### Data for crystals of space group I-4m2 that contain silicon: volume per atom, band gap and formation energy

I used GPAW 26.7.0 with PBEsol to calculate the volume per atom, band gap and formation energy of 11 crystals of space group I-4m2 that contain silicon. The table collects the results. The mean atomic mass in the table is not a calculated result. It follows from the formula.

| crystal | mean atomic mass (u) | volume per atom (Å³) | band gap (eV) | formation energy (eV/atom) |
|---|---|---|---|---|
| ZrNbSi2O8 | 30.69 | 10.74 | 0.000 | −2.87 |
| YTaSi2O8 | 37.83 | 11.05 | 3.436 | −3.00 |
| Si4SnC5 | 29.11 | 11.37 | 1.040 | 0.02 |
| HfSiO4 | 45.10 | 11.39 | 3.986 | −2.94 |
| TaSi2BiO8 | 47.84 | 11.57 | 1.583 | −2.39 |
| HfCoNiSi2 | 70.46 | 13.20 | 0.000 | −0.80 |
| HfCoPtSi2 | 97.73 | 14.35 | 0.000 | −0.80 |
| LaCoCuSi2 | 63.51 | 16.21 | 0.000 | −0.63 |
| LaMnRuSi2 | 70.22 | 17.10 | 0.000 | −0.71 |
| Si12Ge3C | 35.43 | 19.14 | 0.000 | 0.13 |
| MgCdSi | 54.93 | 21.55 | 0.000 | 0.29 |

As a rule, the volume per atom and the formation energy rise together in this table, though not in every case. I note HfCoPtSi2 and Si4SnC5 as one departure from the rule. The volume per atom of HfCoPtSi2 (14.35 Å³) is larger than that of Si4SnC5 (11.37 Å³), and still its formation energy, −0.80 eV/atom, is lower than 0.02 eV/atom. Separating out the 4 crystals that contain oxygen gives a mean volume per atom of 11.19 Å³ for them and 16.13 Å³ for the rest. In volume per atom, Si4SnC5 and HfSiO4 are almost equal, at 11.37 Å³ and 11.39 Å³. In formation energy they are not, at 0.02 eV/atom and −2.94 eV/atom. No crystal here has a volume per atom above that of MgCdSi (21.55 Å³) or below that of ZrNbSi2O8 (10.74 Å³).

As usual for PBEsol, the calculated band gaps are likely smaller than measured ones.